**Survey of films that contain lanthanum with respect to mean nearest-neighbour distance and surface energy**

The following table contains 7 films that contain lanthanum. For each, the mean nearest-neighbour distance and surface energy were computed with r2SCAN in VASP 6.6.1.

| crystal | crystal structure | film | mean nearest-neighbour distance (Å) | surface energy (J/m²) |
|---|---|---|---|---|
| LaAs(001) | rock salt | 12.4 Å | 3.034 | 0.63 |
| LaC2(110) | I4/mmm | 5.5 Å | 1.742 | 0.67 |
| LaRhSi3(100) | I4mm | 6.4 Å | 2.530 | 1.22 |
| LaAu2(10-11) | P6/mmm | 5.4 Å | 2.846 | 0.81 |
| LaInO(100) | P4/nmm | 4.0 Å | 2.466 | 0.76 |
| LaGa3Cu(100) | I4mm | 4.2 Å | 2.621 | 1.15 |
| LaTe(110) | rock salt | 13.6 Å | 3.185 | 0.74 |

Of the crystals in the table, LaTe(110) has the largest mean nearest-neighbour distance at 3.185 Å, and LaC2(110) the smallest at 1.742 Å. Sorting the crystals by mean nearest-neighbour distance does not bring out any consistent trend in the surface energy.